For 17 crystals of two elements, the table reports the volume per atom and density as calculated with PBE in VASP 6.6.1. The mean atomic mass does not come from the calculations. It follows from the formula.

```
crystal    structure  volume per atom (Å³)  density (g/cm³)  mean atomic mass (u)
P3C             C2/m                  21.4              2.0                  26.2
SiN         P6_3/mmc                  13.9              2.5                  21.0
ZnS4              C2                  22.1              2.9                  38.7
Cs3C2          Pm-3m                  47.9              2.9                  84.6
AlC3           Fm-3m                   8.7              3.0                  15.8
Si7B           Im-3m                  13.6              3.2                  25.9
Sr4Er          Pm-3m                  51.6              3.3                 103.5
SnP2            R-3m                  23.8              4.2                  60.2
BAs         P4_12_12                  14.0              5.1                  42.9
CdTe              Cm                  36.4              5.5                 120.0
SbSe2         P4/mmm                  27.3              5.7                  93.2
SnO          WC type                  18.8              5.9                  67.4
Zr3S      Cu3Au type                  19.2              6.6                  76.4
Tl2Se         P4/mmm                  38.7              7.0                 162.6
Cu5Mo          F-43m                  12.9              8.9                  68.9
W2C      cubic Laves                  16.2             13.0                 126.6
TaTl          P6/mmm                  24.5             13.1                 192.7
```

A higher density generally goes along with a higher mean atomic mass in this table, although the trend is not strict. Against the trend, the mean atomic mass of BAs is lower than that of Cs3C2, 42.9 u against 84.6 u, although its density is higher, 5.1 g/cm³ against 2.9 g/cm³. The volume per atom explains why Cs3C2 is less dense than BAs despite its heavier atoms. It is 47.9 Å³ for Cs3C2 and 14.0 Å³ for BAs. Another exception appears with Sr4Er and SnO. Although SnO has the higher density, 5.9 g/cm³ compared with 3.3 g/cm³ for Sr4Er, its mean atomic mass of 67.4 u is lower than that of Sr4Er, which is 103.5 u. Sr4Er has the heavier atoms, yet SnO has the higher density. The reason is the larger volume per atom of Sr4Er, 51.6 Å³ compared with 18.8 Å³. The table places TaTl at the top in density with 13.1 g/cm³ and P3C at the bottom with 2.0 g/cm³.